The ionisation energy, mean nearest-neighbour distance and surface energy of 12 films with (0001) faces, calculated at the PBE level with Quantum ESPRESSO 7.5, are listed in the table.

| crystal | crystal structure | film | ionisation energy (eV) | mean nearest-neighbour distance (Å) | surface energy (J/m²) |
|---|---|---|---|---|---|
| LiTaO3(0001) | R-3 | 9.7 Å | 6.753 | 1.946 | 0.2 |
| ScInO3(0001) | R-3 | 9.7 Å | 6.209 | 2.076 | 1.1 |
| ZnSnO3(0001) | R-3 | 4.8 Å | 6.735 | 1.950 | 0.3 |
| AlP(0001) | R-3m | 6.6 Å | 5.585 | 2.253 | 0.6 |
| Ga2O3(0001) | R-3c | 4.5 Å | 6.203 | 1.845 | 1.0 |
| Si3N4(0001) | P6_3/m | 4.4 Å | 5.837 | 1.675 | 2.8 |
| Li3Sb(0001) | P6_3/mmc | 12.5 Å | 3.114 | 2.673 | 0.4 |
| ScAl2N3(0001) | P-3m1 | 12.7 Å | 4.074 | 2.006 | 0.7 |
| In2O3(0001) | R-3c | 12.3 Å | 6.243 | 2.106 | 1.0 |
| AlN(0001) | P6_3/mmc | 10.5 Å | 5.333 | 1.915 | 0.8 |
| GaInO3(0001) | R-3 | 9.5 Å | 6.260 | 2.007 | 1.0 |
| Sn3N4(0001) | P6_3/m | 6.9 Å | 5.813 | 2.016 | 1.5 |

No clear relation between mean nearest-neighbour distance and ionisation energy is apparent in this set. Although the mean nearest-neighbour distances of ScAl2N3(0001) and Sn3N4(0001) are almost equal, at 2.006 Å and 2.016 Å, their ionisation energies differ markedly, at 4.074 eV and 5.813 eV.

The upper end of the ionisation energy range is occupied by LiTaO3(0001) (6.753 eV) and the lower end by Li3Sb(0001) (3.114 eV). Averaged over the 6 crystals that contain oxygen, the ionisation energy amounts to 6.401 eV. The average over the rest of the table is 4.959 eV.